The lattice parameter a, net spin moment per atom and lattice parameter b of some crystals of space group P2/m that contain cobalt

Below are 9 crystals of space group P2/m that contain cobalt. Their lattice parameter a, net spin moment per atom and lattice parameter b come from calculations with PBEsol in Quantum ESPRESSO.

\begin{tabular}{lrrr}
\hline
crystal & a (Å) & net moment per atom (μB) & b (Å) \\
\hline
FeCo5 & 4.261 & 1.78 & 2.4655 \\
FeCoPd2 & 4.514 & 1.35 & 2.6760 \\
CoNi2Pt & 4.371 & 0.87 & 2.5977 \\
CoNiPd2 & 4.469 & 0.83 & 2.6480 \\
CoCu & 4.384 & 0.82 & 2.4461 \\
CoPd2Pt & 4.650 & 0.74 & 2.7058 \\
CoCuAg2 & 4.680 & 0.39 & 2.6634 \\
CrCoSb4 & 5.818 & 0.31 & 3.2104 \\
FeCoSb4 & 5.681 & 0.06 & 3.2208 \\
\hline
\end{tabular}

Crystals with a larger net spin moment per atom mostly have a smaller lattice parameter a. This is a trend, not a strict rule. FeCoPd2 and CoCu go against this trend. The net spin moment per atom of FeCoPd2 is larger (1.35 μB against 0.82 μB). But its lattice parameter a is larger (4.514 Å against 4.384 Å). The largest net spin moment per atom belongs to FeCo5, with 1.78 μB. The smallest net spin moment per atom belongs to FeCoSb4, with 0.06 μB.